The band gap, density and mean nearest-neighbour distance of crystals of space group P3m1 that contain sulfur

Here we summarize PBE calculations in VASP of the band gap, density and mean nearest-neighbour distance for 11 crystals of space group P3m1 that contain sulfur. The mean atomic mass is included for reference and follows from the formula, not from any calculation.

| crystal | band gap (eV) | mean atomic mass (u) | density (g/cm³) | mean nearest-neighbour distance (Å) |
|---|---|---|---|---|
| Hg8Te3SeS4 | 0.0 | 137.17 | 7.318 | 2.656 |
| Hg2TeS | 0.0 | 140.21 | 7.301 | 2.671 |
| Cd4Hg2Te5S | 0.0 | 126.74 | 6.056 | 2.795 |
| Cd8Te3SeS4 | 0.2 | 93.08 | 5.122 | 2.632 |
| Cd6Te2SeS3 | 0.0 | 92.07 | 5.101 | 2.651 |
| Ge2SnTeS2 | 0.4 | 75.95 | 5.043 | 2.722 |
| Zn8Te3SeS4 | 0.5 | 69.57 | 4.812 | 2.426 |
| BeCd3Se2S2 | 1.0 | 71.04 | 4.765 | 2.449 |
| MgZn5TeS5 | 0.0 | 53.26 | 4.000 | 2.398 |
| MgCd2S3 | 1.5 | 57.55 | 3.814 | 2.514 |
| Mg3Zn3TeS5 | 0.5 | 46.41 | 3.328 | 2.413 |

On the whole, a larger mean nearest-neighbour distance goes with a higher mean atomic mass, but not in every case. The trend does not hold for Cd4Hg2Te5S and Hg2TeS. With 2.795 Å against 2.671 Å, Cd4Hg2Te5S has the larger mean nearest-neighbour distance, and still its mean atomic mass, at 126.74 u, is lower than that of Hg2TeS, at 140.21 u. The mean nearest-neighbour distance of Hg8Te3SeS4 (2.656 Å) is close to that of Cd6Te2SeS3 (2.651 Å), yet their mean atomic mass differs clearly, at 137.17 u and 92.07 u. Along Zn8Te3SeS4 2.426 Å, Cd8Te3SeS4 2.632 Å, Hg8Te3SeS4 2.656 Å, where one element moves down its group and the rest stays the same, the mean nearest-neighbour distance goes up at every step. Keep in mind that PBE usually gives band gaps below the measured ones.